Crystals that contain nitrogen: density of states near the Fermi level and volume per atom from calculation

This table gathers density of states near the Fermi level and volume per atom for 9 crystals that contain nitrogen. All of them came from rVV10 calculations run in the unnamed code.

| crystal | DOS within 0.2 eV of the Fermi level (states/eV per atom) | volume per atom (Å³) |
|---|---|---|
| Zn3BN3 (P4/mmm) | 0.07 | 10.896 |
| TaWCN (Pmm2) | 0.12 | 11.004 |
| B3SbN4 (Imm2) | 0.21 | 13.766 |
| B2SbN (P-3m1) | 0.22 | 13.310 |
| GaInAsN (R3m) | 0.24 | 19.281 |
| AlGaSbN (R3m) | 0.25 | 19.658 |
| B3SbN4 (P-6m2) | 0.31 | 11.646 |
| Au2Bi2PNCl2 (R3m) | 0.33 | 24.904 |
| TcBrN (P-6m2) | 0.81 | 14.880 |

Broadly, the crystals with the higher densities of states near the Fermi level were also those with the larger volumes per atom. A counterexample came from B3SbN4 (P-6m2) and B3SbN4 (Imm2): with 0.31 states/eV per atom the density of states near the Fermi level of B3SbN4 (P-6m2) was higher than the 0.21 states/eV per atom of B3SbN4 (Imm2), but its volume per atom of 11.646 Å³ was smaller than 13.766 Å³. The expected order also failed to hold for TcBrN and AlGaSbN. It was TcBrN that had the higher density of states near the Fermi level, 0.81 states/eV per atom against 0.25 states/eV per atom, but the volume per atom of TcBrN was smaller, 14.880 Å³ against 19.658 Å³ for AlGaSbN. No crystal in the table exceeded the density of states near the Fermi level of TcBrN, which came to 0.81 states/eV per atom, and none fell below the 0.07 states/eV per atom of Zn3BN3.